Table of formation energy and maximum atomic spin moment for crystals of three elements

This page collects calculated formation energy and maximum atomic spin moment for 8 crystals of three elements. The calculations used PBE+U in VASP. The mean atomic mass is not a calculated result. It follows from the formula.

```
crystal,formation energy (eV/atom),max. spin moment of an atom (μB),mean atomic mass (u)
V2SnO6 (R3m),-2.17,0.00,35.18
MgV7O12 (P1),-2.45,1.91,28.64
CoAs2O4 (P4_2/mbc),-1.55,2.73,38.97
Ca2MnO4 (I4_1/acd),-2.77,2.98,28.44
Ca2Fe3O5 (C2/m),-2.15,3.68,32.77
Cr2GeO4 (I2_12_12_1),-2.02,3.73,34.37
Eu2In3Au (Cmcm),-0.56,6.75,140.89
GdCu8P4 (I4/m),-0.25,6.90,60.73
```

The maximum atomic spin moment ranges from 0.00 μB for V2SnO6 to 6.90 μB for GdCu8P4. In this table, maximum atomic spin moment and formation energy tend to rise together. Ca2MnO4 and V2SnO6 go against this tendency. Ca2MnO4 has the larger maximum atomic spin moment (2.98 μB against 0.00 μB), but its formation energy is lower (−2.77 eV/atom against −2.17 eV/atom).